# Computed mean nearest-neighbour distance, density and formation energy of selected crystals of space group P4/mmm

This table covers 11 crystals of space group P4/mmm. For each of them it gives the mean nearest-neighbour distance, density and formation energy. The values come from PBEsol calculations run in Quantum ESPRESSO 7.5.

| crystal | mean nearest-neighbour distance (Å) | density (g/cm³) | formation energy (eV/atom) |
|---|---|---|---|
| InPt2Ir | 2.7729 | 18.54 | -0.17 |
| Ti2AuPt | 2.7640 | 13.02 | -0.66 |
| Ti4Au3Ir | 2.7201 | 12.55 | -0.46 |
| InTlBi2 | 3.3145 | 10.47 | 0.02 |
| Ag6AsP | 2.8409 | 9.41 | 0.12 |
| ZnHg3Te3Se | 2.9230 | 9.31 | -0.07 |
| TiZnPd2 | 2.6733 | 9.31 | -0.57 |
| GaTlAs2 | 2.8751 | 8.20 | 0.25 |
| Mg2ZnCdO4 | 2.2002 | 5.66 | -1.89 |
| CsScNb2O7 | 2.0769 | 4.86 | -2.65 |
| K4NiPtH4 | 2.0625 | 3.60 | -0.13 |

Where the formation energy is higher, the mean nearest-neighbour distance is mostly larger too. An exception appears with K4NiPtH4 and Ti2AuPt. With -0.13 eV/atom, K4NiPtH4 has the higher formation energy, while Ti2AuPt has -0.66 eV/atom. The mean nearest-neighbour distance of K4NiPtH4, 2.0625 Å, is smaller than the 2.7640 Å of Ti2AuPt. No crystal in the table exceeds the formation energy of GaTlAs2, which is 0.25 eV/atom. None falls below that of CsScNb2O7, which is -2.65 eV/atom.